### Densities of states near the Fermi level computed for crystals that contain copper

The table below lists the densities of states near the Fermi level of 16 crystals that contain copper, calculated with PBEsol in FLEUR. The mean atomic mass column is derived from the formula of each crystal, not calculated.

| crystal | structure | DOS within 0.2 eV of the Fermi level (states/eV per atom) | mean atomic mass (u) |
|---|---|---|---|
| Li2CuAs | P6_3/mmc | 0.084 | 38.1 |
| Li2CuSb | P6_3/mmc | 0.084 | 49.8 |
| CsLi2CuS2 | P-6m2 | 0.181 | 45.7 |
| CuAuTe | Cmcm | 0.272 | 129.4 |
| Cu3Ge | Pmmn | 0.275 | 65.8 |
| CuAu2Sn | P4mm | 0.278 | 144.0 |
| In2CuAg5 | Pm | 0.317 | 104.1 |
| Al5Ni2Cu | Pm | 0.359 | 39.5 |
| Cu3Pd | Cu3Au type | 0.371 | 74.3 |
| AlCu | NiAs type | 0.399 | 45.3 |
| NiCu5 | P4/mmm | 0.467 | 62.7 |
| Nb2CoCuSn2 | P3m1 | 0.800 | 91.0 |
| Ti3AlCu4 | Im-3m | 0.876 | 53.1 |
| TiCu | P3m1 | 0.936 | 55.7 |
| Co5Cu | C2/m | 0.978 | 59.7 |
| CuRh | WC type | 1.434 | 83.2 |

The density of states near the Fermi level hardly separates CuAuTe (0.272 states/eV per atom) from Cu3Ge (0.275 states/eV per atom). The mean atomic mass does: 129.4 u against 65.8 u. No clear trend connects the density of states near the Fermi level with the mean atomic mass for these crystals. Averaged over the 3 crystals that contain lithium, the density of states near the Fermi level is 0.116 states/eV per atom, compared with 0.597 states/eV per atom for the remaining crystals.